The table below lists Drude plasma energy, mean nearest-neighbour distance and c-axis phonon-limited resistivity at 300 K for 11 crystals of space group I4/mmm that contain gold, all calculated with PBEsol in the unnamed plane-wave code.

| crystal | Drude plasma energy (eV) | mean nearest-neighbour distance (Å) | c-axis phonon-limited resistivity at 300 K (μΩ cm) |
|---|---|---|---|
| LuAu2 | 5.158 | 2.9280 | 7.23 |
| InAu3 | 7.575 | 2.9004 | 11.35 |
| ZrAu2 | 2.443 | 2.8837 | 74.16 |
| AgAu3 | 8.236 | 2.8784 | 2.61 |
| HfAu2 | 2.918 | 2.8732 | 54.52 |
| ScAu2 | 4.574 | 2.8496 | 10.86 |
| Au3Pt | 6.799 | 2.8310 | 2.05 |
| AuPt3 | 5.941 | 2.7944 | 14.39 |
| AuPd3 | 5.319 | 2.7729 | 12.83 |
| AuPt2 | 6.347 | 2.7692 | 11.32 |
| LaAu2Ge2 | 4.859 | 2.6971 | 18.49 |

Sorting by c-axis phonon-limited resistivity at 300 K mostly sorts by Drude plasma energy in reverse: crystals with a higher c-axis phonon-limited resistivity at 300 K generally show a lower Drude plasma energy. AuPt3 and ScAu2 are a case where it does not hold. AuPt3 has 14.39 μΩ cm for c-axis phonon-limited resistivity at 300 K and ScAu2 has 10.86 μΩ cm, yet the Drude plasma energy of AuPt3 is higher, at 5.941 eV against 4.574 eV. The c-axis phonon-limited resistivity at 300 K is highest for ZrAu2, at 74.16 μΩ cm, and lowest for Au3Pt, at 2.05 μΩ cm.